## Calculated outward shift of the neighbours and maximum shift of a host atom of zinc vacancies

Here we collect calculated values of the outward shift of the neighbours and maximum shift of a host atom for 6 zinc vacancies. Every value comes from PBE calculations run in SIESTA.

```
crystal	crystal structure	defect	mean outward shift of neighbours (Å)	max. shift of a host atom (Å)
Zn2CdO3	P3m1	Zn vacancy (site 2 of 2), cell of 23 atoms	0.20	0.249
BaZnAsF	P4/nmm	Zn vacancy, cell of 31 atoms	-0.03	0.064
Cu2ZnSnS4	I-4	Zn vacancy, cell of 31 atoms	-0.09	0.105
HgZnTe2	R3m	Zn vacancy, cell of 27 atoms	-0.14	0.327
TiZn	CsCl type	Zn vacancy, cell of 31 atoms	-0.15	0.147
CdZnS2	P3m1	Zn vacancy, cell of 35 atoms	0.03	0.264
```

The outward shift of the neighbours and the maximum shift of a host atom show no obvious connection across these crystals. The largest outward shift of the neighbours in the table belongs to the Zn vacancy in Zn2CdO3, at 0.20 Å, and the smallest to the Zn vacancy in TiZn, at -0.15 Å.